### Crystals of space group I4/mmm that contain nitrogen: band gap, formation energy and lattice parameter a

The table below lists band gap, formation energy and lattice parameter a for 6 crystals of space group I4/mmm that contain nitrogen, calculated with LDA in CP2K 2026.2.

| crystal | band gap (eV) | formation energy (eV/atom) | a (Å) |
|---|---|---|---|
| Sc2InN3 | 0.36 | -1.567 | 3.1784 |
| YSc2N3 | 0.00 | -2.259 | 3.2447 |
| Sc2GaN3 | 0.26 | -1.672 | 3.0978 |
| Y2InN3 | 0.58 | -1.442 | 3.3781 |
| Al2InN3 | 1.97 | -0.878 | 3.0350 |
| Ca2ZnN2 | 0.54 | -1.000 | 3.5155 |

Crystals with a higher formation energy mostly have a larger band gap as well. Ca2ZnN2 and Y2InN3 do not fit this pattern. Formation energy is higher for Ca2ZnN2 (-1.000 eV/atom against -1.442 eV/atom), while its band gap is smaller (0.54 eV against 0.58 eV). Al2InN3 has the largest band gap, 1.97 eV, and YSc2N3 the smallest, 0.00 eV.